**Calculated volume per atom and density of crystals of space group Pmma**

Here 7 crystals of space group Pmma are set side by side by their volume per atom and density. Every value was computed with MACE-MPA-0 using MACE 0.3.16.

```
crystal     volume per atom (Å³)  density (g/cm³)
FeNi                       11.40             8.34
ZrSnO4                     12.98             5.84
LiZnFe2As2                 14.51             6.37
SiGeO4                     19.20             2.37
HfSnO4                     20.88             4.79
Si3Ge                      21.05             3.09
TiSnO4                     27.38             2.33
```

There is a general trend linking the two properties. Crystals whose volume per atom is larger mostly have a density that is lower. The trend does not always hold. LiZnFe2As2 has a larger volume per atom than ZrSnO4 (14.51 Å³ against 12.98 Å³), yet its density is higher: 6.37 g/cm³ compared with 5.84 g/cm³. Density is mean atomic mass divided by volume per atom, so a roomier crystal can still be the denser one if its atoms are heavy enough. That is what happens with LiZnFe2As2: its atoms average 55.64 u, while those of ZrSnO4 average 45.66 u.